# Computed distance to the site's neighbours, change in volume per atom and maximum gap near the Fermi level of point defects in crystals that contain tellurium

For 17 point defects in crystals that contain tellurium, the table gives the distance to the site's neighbours, change in volume per atom and maximum gap near the Fermi level that the unnamed code yields at the HSE06 level.

```
crystal       crystal structure                      defect  mean distance to neighbours (Å)  change in volume (%)  max. gap near the Fermi level (eV)
AlCdBiTe                    R3m   P-doped, cell of 28 atoms                            2.466                 -2.25                               0.557
MgTe                        R3m   S-doped, cell of 24 atoms                            2.524                 -3.26                               3.068
BeTe                zinc blende  Br-doped, cell of 54 atoms                            2.536                 -0.34                               2.538
Zn4BeTe2Se3                Imm2  Al-doped, cell of 30 atoms                            2.562                  1.33                               1.908
In3AgP2Te2                P-4m2  Si-doped, cell of 32 atoms                            2.568                  0.22                               0.699
Ag2GeTeS2                  Imm2                      25% Cd                            2.648                  2.15                               0.410
In2GeTe                   I-42d  Sn-doped, cell of 32 atoms                            2.764                  1.38                               0.353
Mg2Zn2Hg3Te7                 Cm                    14.3% Sb                            2.769                 -0.36                               0.292
In4CuAg3Te8                 P-4  Bi-doped, cell of 32 atoms                            2.832                  0.27                               0.544
InCuTe2                   I-42d  Br-doped, cell of 32 atoms                            2.926                  1.21                               0.793
Ga4SnSb2Te                I-42m   I-doped, cell of 32 atoms                            2.987                  2.21                               0.576
Ga2Te5                     I4/m  Pb-doped, cell of 56 atoms                            2.990                  1.23                               0.646
AgInTe2                   I-42d   I-doped, cell of 32 atoms                            3.056                  1.76                               0.867
Sr5TeSe4                   I4/m   S-doped, cell of 40 atoms                            3.105                 -0.53                               2.922
AuSbTe                     C2/c   S-doped, cell of 36 atoms                            3.106                 -0.89                               0.813
PbTe                  rock salt   P-doped, cell of 32 atoms                            3.132                 -0.03                               1.268
Sn2PbTeSe2                 P2_1  Bi-doped, cell of 24 atoms                            3.189                  0.29                               0.468
```

Bi-doped Sn2PbTeSe2 shows the largest distance to the site's neighbours in the table (3.189 Å), while P-doped AlCdBiTe shows the smallest (2.466 Å). In this table, the change in volume per atom and the distance to the site's neighbours show no clear relation.